## Table of formation energy and mean nearest-neighbour distance, crystals that contain gallium

Calculated values of formation energy and mean nearest-neighbour distance for 8 crystals that contain gallium follow. Method: SevenNet-0. Program: SevenNet 0.13.0. Unlike the other columns, the mean atomic mass follows directly from the formula.

\begin{tabular}{lrrrr}
\hline
crystal & structure & formation energy (eV/atom) & mean nearest-neighbour distance (Å) & mean atomic mass (u) \\
\hline
Ga2SiGeO7 & Cm & -2.04 & 1.724 & 32.01 \\
Ga3AlN4 & Pm & -0.75 & 1.937 & 36.52 \\
Ga3PN2 & Imm2 & -0.18 & 2.058 & 44.69 \\
Al2Ga2SbP3 & Pm & -0.41 & 2.403 & 51.01 \\
V3Ga & P6\_3/mmc & -0.09 & 2.612 & 55.64 \\
Ba2GaAuO4 & P4/mmm & -1.69 & 2.309 & 75.67 \\
La2Ga2SbAsP2 & Pmm2 & -0.50 & 2.579 & 84.49 \\
ScTaGa2As2 & F222 & -0.42 & 2.716 & 85.87 \\
\hline
\end{tabular}

- Ga2SiGeO7 sits at the bottom in mean nearest-neighbour distance with 1.724 Å. ScTaGa2As2 sits at the top with 2.716 Å.
- A larger mean nearest-neighbour distance mostly goes with a higher mean atomic mass in this table.
- Al2Ga2SbP3 runs against this: its mean nearest-neighbour distance is larger than that of Ba2GaAuO4 (2.403 Å against 2.309 Å), yet its mean atomic mass is lower (51.01 u against 75.67 u).